### Crystals with the hcp structure compared by volume per atom and density

Using VASP with r2SCAN, we obtained the volume per atom and density of 12 crystals with the hcp structure, listed in the table below.

```
crystal	volume per atom (Å³)	density (g/cm³)
Au	17.6	18.6
In	26.9	7.1
Ga	18.0	6.4
Hf	22.2	13.3
Ir	14.4	22.2
Gd	33.9	7.7
Y	33.5	4.4
Sr	56.7	2.6
Ru	13.6	12.4
Se	22.0	6.0
Ca	43.5	1.5
Pd	15.1	11.7
```

In most pairs of crystals, the one with the higher density has the smaller volume per atom. Compare Gd and Se: the density is 7.7 g/cm³ for Gd and 6.0 g/cm³ for Se, while the volume per atom is 33.9 Å³ and 22.0 Å³. Against the tendency, the volume per atom of Gd is larger. For Gd, the larger volume per atom is outweighed by heavier atoms. Its mean atomic mass is 157.25 u, compared with 78.97 u for Se, which makes Gd the denser of the two. Of all entries, Sr has the largest volume per atom, 56.7 Å³, and Ru the smallest, 13.6 Å³.